**Exercise on crystals that contain zinc: mean nearest-neighbour distances**

Using UPET at the PET-OMat-S level, we computed the mean nearest-neighbour distances of 14 crystals that contain zinc. The table collects these results. The column with the mean atomic mass comes straight from the formula, not from the calculations.

```
crystal            mean nearest-neighbour distance (Å)  mean atomic mass (u)
ZnCdSb4 (F222)                                    2.80                110.81
Zr2ZnAl2Ni (C2/m)                                 2.58                 60.08
ZnSe2 (Pa-3)                                      2.49                 74.44
Zn4Se3S (P3m1)                                    2.44                 66.31
ZnCd2S3 (Imm2)                                    2.43                 64.40
MgZnCd2S4 (I-4)                                   2.43                 55.34
Zn2CdO3 (I-4m2)                                   2.05                 48.53
ZnGeCS (P3m1)                                     2.11                 45.52
Zn3Se2S (I-4m2)                                   2.43                 64.36
Mg2ZnO3 (I4/mmm)                                  2.13                 27.00
SrZn2N2 (P-3m1)                                   2.26                 49.28
Zn3Cd3As4 (P-42m)                                 2.65                 83.31
MgZn3O4 (Amm2)                                    1.97                 35.56
MgZn2CdO4 (R3m)                                   2.01                 41.43
```

Compare the mean atomic mass with the mean nearest-neighbour distance: where one is higher, the other is usually larger too. A counterexample is found in Zn4Se3S and Zr2ZnAl2Ni: 66.31 u against 60.08 u in mean atomic mass, so Zn4Se3S has the higher mean atomic mass, but 2.44 Å against 2.58 Å in mean nearest-neighbour distance, so its mean nearest-neighbour distance is smaller. No crystal in the table exceeds ZnCdSb4 in mean nearest-neighbour distance (2.80 Å), and none falls below MgZn3O4 (1.97 Å).